### Calculated shear modulus, mean nearest-neighbour distance and minimum optical phonon frequency of crystals that contain silver

What follows are 12 crystals that contain silver with their shear modulus, mean nearest-neighbour distance and minimum optical phonon frequency. Every value comes from our own PBEsol calculations in the unnamed code.

| crystal | shear modulus (GPa) | mean nearest-neighbour distance (Å) | min. optical phonon at Γ (cm⁻¹) |
|---|---|---|---|
| Al4Co2AgRu (I4/mmm) | 95 | 2.48 | 124.70 |
| Cu2AgRh (Heusler) | 46 | 2.58 | 161.02 |
| TiAgRhRu (F-43m) | 36 | 2.67 | 136.67 |
| TiGaAgRu (I-4m2) | 34 | 2.66 | 103.73 |
| Y3Zn2Ag (P4/mmm) | 34 | 3.05 | 75.73 |
| LiTa2AgTe6 (C2/m) | 28 | 2.78 | −45.12 |
| Cd2Ag3BiO6 (C2/m) | 22 | 2.10 | 31.53 |
| ZnAg2GeTe2Se2 (P1) | 17 | 2.52 | 25.59 |
| BaLiAgGeSe4 (I-4) | 16 | 2.55 | 38.12 |
| AgSbS2 (R3m) | 16 | 2.53 | 32.35 |
| InAgHg2Te4 (I-42m) | 14 | 2.77 | 25.21 |
| Tl2CuAgTe4 (I-4) | 14 | 2.66 | 32.99 |

The minimum optical phonon frequency ranges from −45.12 cm⁻¹ for LiTa2AgTe6 up to 161.02 cm⁻¹ for Cu2AgRh. Where the shear modulus is higher, the minimum optical phonon frequency is usually higher too. For LiTa2AgTe6 and Tl2CuAgTe4 the rule breaks down. The shear modulus is 28 GPa for LiTa2AgTe6 and 14 GPa for Tl2CuAgTe4, while the minimum optical phonon frequency is −45.12 cm⁻¹ for LiTa2AgTe6 and 32.99 cm⁻¹ for Tl2CuAgTe4, so the minimum optical phonon frequency of LiTa2AgTe6 is lower. Averaged over the 3 crystals that contain ruthenium, the minimum optical phonon frequency is 121.70 cm⁻¹, compared with 41.94 cm⁻¹ for the remaining ones.

The table lists imaginary phonon frequencies as negative values. Where one occurs, the structure cannot be taken as stable in the form given.